# Computed values of band gaps for crystals that contain selenium

For 11 crystals that contain selenium, the band gaps were calculated with r2SCAN using GPAW 26.7.0. The results are collected in the following table. All calculations start from geometries relaxed with PBEsol. Unlike the other columns, the mean atomic mass is not obtained from the calculations but from the composition.

```
crystal              mean atomic mass (u)  band gap (eV)
Zn3CdSe2S2 (Cmm2)                      66          1.848
FeSe2 (Pnnm)                           71          0.820
CdSe3C (R-3c)                          72          0.538
FeCo8Se4S4 (I4/mmm)                    57          0.000
Zn3SeS2 (P6_3mc)                       57          2.247
MgHgSe2 (P6_3mc)                       96          0.749
ZnWSe4 (Pnc2)                          94          0.000
Cd2TeSe (P3m1)                        108          0.702
Ag2TeSe (R-3m)                        106          0.000
Pb6SeS5 (P-6m2)                       124          1.505
MgSnSe2 (R-3m)                         75          0.551
```

For the 4 entries that contain sulfur, the band gap averages 1.400 eV. The remaining entries average 0.480 eV. The band gap and the mean atomic mass do not appear to be related in any clear way here.